## The change in volume per atom, substitution energy and distance to the site's neighbours of aluminium-doped crystals

For 7 aluminium-doped crystals I calculated the change in volume per atom, substitution energy and distance to the site's neighbours with r2SCAN, using VASP, and the following table sets out the results.

| crystal | crystal structure | defect | change in volume (%) | substitution energy (eV) | mean distance to neighbours (Å) |
|---|---|---|---|---|---|
| PbO2 | P4_2/mnm | Al-doped, cell of 24 atoms | -4.6 | -3.3 | 1.9568 |
| Mg2Zn3O5 | R3m | Al-doped, cell of 30 atoms | 0.0 | -2.5 | 1.7935 |
| NiF2 | rutile | Al-doped, cell of 24 atoms | 0.0 | -3.5 | 1.8244 |
| Si3Ge3N8 | P3 | Al-doped, cell of 28 atoms | 0.2 | -1.0 | 1.8475 |
| Si5Ge2Sn | P3m1 | Al-doped, cell of 32 atoms | 0.3 | 0.1 | 2.4198 |
| Mo3Si | Fm-3m | Al-doped, cell of 32 atoms | 0.6 | 0.1 | 2.7034 |
| TiSiC2 | P3m1 | Al-doped, cell of 32 atoms | 1.1 | 1.4 | 2.0212 |

On the whole, crystals with a larger change in volume per atom also have a higher substitution energy, though the rule is not strict. I would point to Al-doped NiF2 and Al-doped PbO2 as a case that goes against this. Although Al-doped NiF2 has the larger change in volume per atom (0.0 %, compared with -4.6 %), its substitution energy (-3.5 eV) is lower than that of Al-doped PbO2 (-3.3 eV). Of the crystals in the table, Al-doped TiSiC2 has the highest substitution energy (1.4 eV) and Al-doped NiF2 the lowest (-3.5 eV).